Here are calculated values for 6 films that contain oxygen, covering band gap, electron affinity and ionisation energy, obtained with HSE06+D3(BJ) using VASP. The crystal structures were relaxed beforehand with r2SCAN.

| crystal | crystal structure | film | band gap (eV) | electron affinity (eV) | ionisation energy (eV) |
|---|---|---|---|---|---|
| MgZnO2(10-10) | R-3m | 4.3 Å | 2.11 | 2.85 | 4.96 |
| ZnCdO2(11-20) | P3m1 | 10.1 Å | 2.02 | 4.58 | 6.60 |
| CdO(110) | zinc blende | 9.0 Å | 1.60 | 4.89 | 6.49 |
| MgO(110) | zinc blende | 11.4 Å | 4.43 | 2.20 | 6.63 |
| InGaZnO4(11-20) | R3m | 8.2 Å | 3.04 | 4.08 | 7.12 |
| ZnPbO2(010) | P2_1/m | 5.5 Å | 3.65 | 2.17 | 5.82 |

The band gap spans from 1.60 eV for CdO(110) up to 4.43 eV for MgO(110). There is a general tendency for the electron affinity to be smaller where the band gap is larger, with some exceptions. This does not hold for MgO(110) and ZnPbO2(010): the band gap of MgO(110) is larger (4.43 eV compared with 3.65 eV), but its electron affinity is larger, 2.20 eV against 2.17 eV.